# A comparison of Fermi velocity, volume per atom and density of states near the Fermi level across crystals of two elements

Calculations with PBE+D3, performed in CP2K, provide the Fermi velocity, volume per atom and density of states near the Fermi level of the 8 crystals of two elements gathered in the following table. The mean atomic mass listed in the table follows from the formula alone and was not computed.

| crystal | mean Fermi velocity (×10⁵ m/s) | volume per atom (Å³) | mean atomic mass (u) | DOS within 0.2 eV of the Fermi level (states/eV per atom) |
|---|---|---|---|---|
| CaN2 (I4/mmm) | 5.355 | 12.8 | 22.7 | 0.46 |
| CaGa2 (P6/mmm) | 6.916 | 22.2 | 59.8 | 0.45 |
| SbTe3 (R3m) | 7.488 | 31.8 | 126.1 | 0.64 |
| LuTe (rock salt) | 8.135 | 27.2 | 151.3 | 0.56 |
| InAu (CsCl type) | 10.549 | 20.7 | 155.9 | 0.45 |
| PbBi (CsCl type) | 11.773 | 32.0 | 208.1 | 0.60 |
| NaAu2 (P6/mmm) | 12.811 | 18.6 | 139.0 | 0.24 |
| AlCd (R-3m) | 13.672 | 19.3 | 69.7 | 0.36 |

Among these crystals, SbTe3 has the highest density of states near the Fermi level, at 0.64 states/eV per atom, while NaAu2 has the lowest, at 0.24 states/eV per atom. A larger volume per atom generally goes along with a higher density of states near the Fermi level in this set. Not every pair follows this pattern. Although AlCd has a larger volume per atom than CaN2, 19.3 Å³ versus 12.8 Å³, its density of states near the Fermi level of 0.36 states/eV per atom is lower than that of CaN2, which is 0.46 states/eV per atom.